Crystals that contain zinc: computed electronic permittivity and Debye temperature

Calculations with PBEsol, carried out in VASP 6.6.1, give the electronic permittivity and Debye temperature of the 16 crystals that contain zinc listed below. Derived from the formula alone, the mean atomic mass is not a calculated result.

\begin{tabular}{lrrr}
\hline
crystal & electronic relative permittivity & mean atomic mass (u) & elastic Debye temperature (K) \\
\hline
MgZn2Te2Se (I-4m2) & 7.386 & 81.54 & 215.99 \\
MgZn5Se6 (P3m1) & 6.931 & 68.75 & 263.63 \\
CdZnS2 (P3m1) & 6.180 & 60.48 & 268.90 \\
K6ZnCdH10 (I-42m) & 3.159 & 23.47 & 297.14 \\
Mg3Zn2CdS6 (C2) & 5.031 & 42.37 & 310.93 \\
Hf2ZnCdO6 (R3) & 4.697 & 63.08 & 334.60 \\
Zn2BeSeS2 (I-4m2) & 6.251 & 47.14 & 377.78 \\
Zn2BeSeS2 (Imm2) & 6.175 & 47.14 & 385.85 \\
ZnSiO3 (R-3c) & 3.910 & 28.29 & 466.42 \\
Zn2GeSnO6 (C2/m) & 4.422 & 41.81 & 498.48 \\
TiZnO3 (R-3) & 5.900 & 32.25 & 521.52 \\
ScZn2PN4 (I-4) & 6.163 & 32.84 & 567.84 \\
Zn3Si2GeC3S3 (P31m) & 8.008 & 38.10 & 582.53 \\
Mg4ZnCdO6 (P2/m) & 3.935 & 30.92 & 630.56 \\
Mg3ZnO4 (Cmmm) & 3.592 & 25.29 & 765.74 \\
MgZnAl4O8 (F-43m) & 3.272 & 23.26 & 782.72 \\
\hline
\end{tabular}

Zn3Si2GeC3S3 has the highest electronic permittivity in the table, 8.008, and K6ZnCdH10 the lowest electronic permittivity, 3.159. Where the electronic permittivity is higher, the mean atomic mass is mostly higher too. Zn3Si2GeC3S3 and Hf2ZnCdO6 run against this tendency: the electronic permittivity of Zn3Si2GeC3S3 is higher (8.008 against 4.697), yet its mean atomic mass is lower (38.10 u against 63.08 u). In the comparison of TiZnO3 with Zn2GeSnO6, the tendency is broken once more. Here TiZnO3 has the higher electronic permittivity of the two, at 5.900 against 4.422, whereas its mean atomic mass of 32.25 u is lower than the 41.81 u of Zn2GeSnO6. Taken on their own, the 7 crystals that contain oxygen give a mean electronic permittivity of 4.247, against 6.143 for the rest.